### Films with (100) faces: work function, mean nearest-neighbour distance and surface energy

The table lists the work function, mean nearest-neighbour distance and surface energy of 7 films with (100) faces, as calculated with PBEsol in VASP.

| crystal | crystal structure | film | work function (eV) | mean nearest-neighbour distance (Å) | surface energy (J/m²) |
|---|---|---|---|---|---|
| RbHg2(100) | Imma | 10.6 Å | 2.814 | 3.242 | 0.3 |
| TiAl2(100) | Cmmm | 3.9 Å | 4.218 | 2.753 | 1.9 |
| OsSnS(100) | Pmn2_1 | 4.6 Å | 4.370 | 2.379 | 1.6 |
| CoNiSi(100) | Pnma | 9.8 Å | 4.440 | 2.277 | 2.6 |
| MgZnCdO3(100) | P2_1/m | 16.4 Å | 5.048 | 2.105 | 1.8 |
| PtRu(100) | Pmn2_1 | 4.1 Å | 5.074 | 2.497 | 2.8 |
| Sc3In2N5(100) | C2/m | 9.2 Å | 5.161 | 2.151 | 2.5 |

A larger work function is in general accompanied by a higher surface energy. An exception is formed by OsSnS(100) and TiAl2(100): OsSnS(100) has the larger work function (4.370 eV against 4.218 eV), yet its surface energy is lower (1.6 J/m² against 1.9 J/m²).